**Results for crystals that contain silver: density of states near the Fermi level, c-axis Drude plasma energy, basal-plane product of resistivity and mean free path and formation energy**

We calculated the density of states near the Fermi level, c-axis Drude plasma energy, basal-plane product of resistivity and mean free path and formation energy of 11 crystals that contain silver with PBEsol. The runs were done in VASP. The table below collects the results.

```
crystal           DOS within 0.2 eV of the Fermi level (states/eV per atom)  c-axis Drude plasma energy (eV)  basal-plane product of resistivity and mean free path (×10⁻¹⁶ Ω m²)  formation energy (eV/atom)
TiGa2Ag (P4/mmm)                                                      0.440                            5.287                                                                 17.3                      -0.332
CdAg (CsCl type)                                                      0.250                            9.223                                                                  9.0                      -0.068
Al3Ag (P-3m1)                                                         0.330                            9.707                                                                  7.6                      -0.019
Ag3Pt (I4/mmm)                                                        0.299                            6.677                                                                 11.7                       0.020
AgSn3 (P-6m2)                                                         0.454                            6.422                                                                  8.7                       0.021
InAg (P3m1)                                                           0.322                            8.131                                                                  9.3                       0.050
NiCu2Ag (P4/mmm)                                                      0.524                            6.231                                                                  9.3                       0.128
AgRh2Ru (P3m1)                                                        1.344                            4.345                                                                  5.4                       0.209
LaAg3B2 (P6/mmm)                                                      0.468                            6.253                                                                 12.4                       0.348
Cu2AgRu (I-4m2)                                                       1.030                            2.887                                                                 13.7                       0.461
AgW2 (CdI2 type)                                                      0.693                            6.093                                                                  9.6                       0.539
```

Crystals with a higher c-axis Drude plasma energy tend to have a lower density of states near the Fermi level. The trend is not strict. The trend does not hold for Al3Ag and Ag3Pt. Al3Ag has a c-axis Drude plasma energy of 9.707 eV, which is higher than the 6.677 eV of Ag3Pt. Its density of states near the Fermi level of 0.330 states/eV per atom is still higher than the 0.299 states/eV per atom of Ag3Pt. The c-axis Drude plasma energy spans from 2.887 eV for Cu2AgRu to 9.707 eV for Al3Ag.